Maximum atomic spin moment and maximum shift of a host atom for a set of hafnium vacancies

Listed below are 9 hafnium vacancies together with their maximum atomic spin moment and maximum shift of a host atom, as calculated in Quantum ESPRESSO at the PBEsol level.

\begin{tabular}{lrrrr}
\hline
crystal & crystal structure & defect & max. spin moment of an atom (μB) & max. shift of a host atom (Å) \\
\hline
HfTiO4 & C2/m & Hf vacancy, cell of 35 atoms & 0.9 & 0.516 \\
ZrHf2TiO8 & Pm & Hf vacancy (site 1 of 2), cell of 23 atoms & 0.7 & 0.248 \\
Hf2SiGeO8 & I-4 & Hf vacancy (site 1 of 2), cell of 23 atoms & 0.7 & 0.565 \\
Zr3HfO8 & P-4m2 & Hf vacancy, cell of 47 atoms & 0.6 & 0.191 \\
ZrHf3O8 & P-4m2 & Hf vacancy (site 2 of 2), cell of 47 atoms & 0.6 & 0.181 \\
HfO2 & P4\_2/nmc & Hf vacancy, +3\% biaxial strain in the (001) plane, cell of 23 atoms & 0.6 & 0.223 \\
Hf3TiO8 & P-43m & Hf vacancy, cell of 23 atoms & 0.5 & 0.274 \\
ZrHfO4 & I4\_1md & Hf vacancy, cell of 23 atoms & 0.4 & 0.892 \\
HfTiVN3 & P3m1 & Hf vacancy, cell of 23 atoms & 0.0 & 0.195 \\
\hline
\end{tabular}

Of the crystals listed, the Hf vacancy in ZrHfO4 has the largest maximum shift of a host atom (0.892 Å) and the Hf vacancy in ZrHf3O8 the smallest (0.181 Å). In this table there is no clear relation between the maximum shift of a host atom and the maximum atomic spin moment.